Here we compare minimum direct gap and lattice parameter a for 7 crystals of space group P2 that contain oxygen. The values come from calculations with PBE, run in the unnamed plane-wave code. The calculations do not give the mean atomic mass. It follows directly from the formula.

| crystal | minimum direct gap (eV) | a (Å) | mean atomic mass (u) |
|---|---|---|---|
| Lu2TaNbO8 | 3.788 | 5.0888 | 62.6 |
| ZrSn3O8 | 2.213 | 4.8719 | 47.9 |
| WSn3O8 | 1.111 | 5.0276 | 55.7 |
| ZrTi3O8 | 2.729 | 4.6919 | 30.2 |
| HfTi2SnO8 | 3.110 | 5.4970 | 43.4 |
| ZrHfTi2O8 | 2.853 | 5.5112 | 41.1 |
| Si2GeSn3O12 | 1.978 | 5.8890 | 37.6 |

Of all the crystals here, Si2GeSn3O12 has the largest lattice parameter a. Its value is 5.8890 Å. The smallest lattice parameter a is that of ZrTi3O8, 4.6919 Å. Minimum direct gap and lattice parameter a do not follow each other in any clear way in this set.